**Calculated lattice parameters a of crystals of space group I-42d that contain tellurium**

In this section I turn to 6 crystals of space group I-42d that contain tellurium. Their lattice parameters a, as listed below, come from calculations with HSE06 that I carried out in the unnamed code. Unlike the other columns, the mean atomic mass requires no calculation of the kind described here, since it is fixed by the formula.

```
crystal  a (Å)  mean atomic mass (u)
Lu2SnTe   6.72                149.06
AlAuTe2   6.26                119.79
In2GeTe   6.40                107.47
Ga2GeTe   5.98                 84.92
NaAlTe2   7.09                 76.29
LiAlTe2   6.37                 72.28
```

No crystal in the table exceeds NaAlTe2 in lattice parameter a (7.09 Å), and none falls below Ga2GeTe (5.98 Å). Between mean atomic mass and lattice parameter a the table shows no evident connection.